## Crystals of three elements: minimum optical phonon frequency, density and maximum zone-centre phonon frequency without LO shift

The table below lists the minimum optical phonon frequency, density and maximum zone-centre phonon frequency without LO shift of 7 crystals of three elements. All values were calculated with rev-vdW-DF2 in CP2K.

| crystal | min. optical phonon at Γ (cm⁻¹) | density (g/cm³) | max. phonon at Γ, no LO shift (cm⁻¹) |
|---|---|---|---|
| Cd2Bi2Se5 (P-3m1) | 28.7 | 7.1 | 178 |
| GaAuTe2 (I-42d) | -32.7 | 6.9 | 180 |
| SrHfO3 (cubic perovskite) | 58.7 | 7.5 | 558 |
| YGa2N3 (Immm) | -257.6 | 6.5 | 580 |
| BaLiP (P-6m2) | 113.3 | 3.8 | 375 |
| Sc2Ge2Te5 (P-3m1) | -34.1 | 5.5 | 245 |
| AlIn2As3 (I-4m2) | 46.3 | 4.9 | 335 |

In this table, the maximum zone-centre phonon frequency without LO shift and the density are not related in any clear way. The highest density belongs to SrHfO3 (7.5 g/cm³), and the lowest to BaLiP (3.8 g/cm³).

Phonon tables like this one list imaginary frequencies as negative values. Whenever one appears, the structure is not stable in this form.